Listed here are 10 crystals of four elements together with their maximum atomic spin moment and density of states near the Fermi level, which were obtained from revPBE calculations in Quantum ESPRESSO. Structural relaxation had been carried out separately with PBEsol, prior to the calculations reported here. The column of mean atomic masses is derived from the formulas rather than computed.

| crystal | structure | mean atomic mass (u) | max. spin moment of an atom (μB) | DOS within 0.2 eV of the Fermi level (states/eV per atom) |
|---|---|---|---|---|
| CoRu5Si2Ge | Amm2 | 77.01 | 0.9 | 0.82 |
| Sr2MnNiO6 | P4/mmm | 38.49 | 2.1 | 0.73 |
| Sr2MnAlO6 | P4/mmm | 35.32 | 1.9 | 0.55 |
| BaSrRu2O6 | P4/mmm | 52.31 | 1.0 | 0.46 |
| NiCuSn2O6 | R3 | 45.57 | 1.6 | 0.42 |
| Cs2MnTlF6 | Fm-3m | 63.91 | 3.3 | 0.35 |
| Cs2MnTlH6 | Fm-3m | 53.12 | 2.7 | 0.25 |
| Sr2CrAgO4 | P4/mmm | 49.89 | 2.8 | 0.24 |
| Sr2VMnO6 | P4/mmm | 37.71 | 2.5 | 0.21 |
| Sr2MnFeO6 | P4/mmm | 38.20 | 2.7 | 0.21 |

In most cases, a larger maximum atomic spin moment goes together with a lower density of states near the Fermi level. Compared with Sr2VMnO6, Cs2MnTlF6 has a larger maximum atomic spin moment (3.3 μB vs. 2.5 μB) and still a higher density of states near the Fermi level (0.35 states/eV per atom vs. 0.21 states/eV per atom), contrary to the trend.